**Table of effective electron mass, band gap and effective hole mass for crystals that contain magnesium**

The table lists the effective electron mass, band gap and effective hole mass of 10 crystals that contain magnesium, as calculated with mBJ in VASP. All calculations use crystal structures that had previously been relaxed with r2SCAN. The mean atomic mass is given by the formula of each crystal and does not come from the calculations.

```
crystal        structure  electron mass (mₑ)  mean atomic mass (u)  band gap (eV)  hole mass (mₑ)
Mg2Cd2TeSeS2        Amm2               0.265                 68.02            2.4           0.613
MgHgO2              R-3m               0.558                 64.22            3.1           1.661
MgZnSe2               Cm               0.234                 61.91            3.4           0.604
Mg4Te2SeS           P3m1               0.296                 57.93            2.9           0.658
MgCdGePbO6            R3               0.333                 51.25            1.6           2.007
MgZn2SeS2          I-4m2               0.267                 49.69            3.5           0.648
MgZnCdO3              P1               0.371                 41.68            2.8           1.673
MgZn2CdO4            R3m               0.408                 41.43            2.0           1.216
Mg3CdSi2Ge2N8         P1               0.345                 31.18            3.6           1.351
MgNi2O4           I4_1/a               2.180                 29.38            0.9           1.906
```

The effective electron mass is largest for MgNi2O4, at 2.180 mₑ, and smallest for MgZnSe2, at 0.234 mₑ. The effective electron mass broadly follows the effective hole mass: where the effective hole mass is larger, the effective electron mass is mostly larger too. One exception concerns MgCdGePbO6 and MgHgO2. The effective hole mass is larger for MgCdGePbO6 (2.007 mₑ) than for MgHgO2 (1.661 mₑ), while the effective electron mass of MgCdGePbO6, at 0.333 mₑ, is smaller than that of MgHgO2, at 0.558 mₑ. Not all of the crystals considered here are necessarily accessible, since calculations of this kind do not decide that, and some exist only on paper.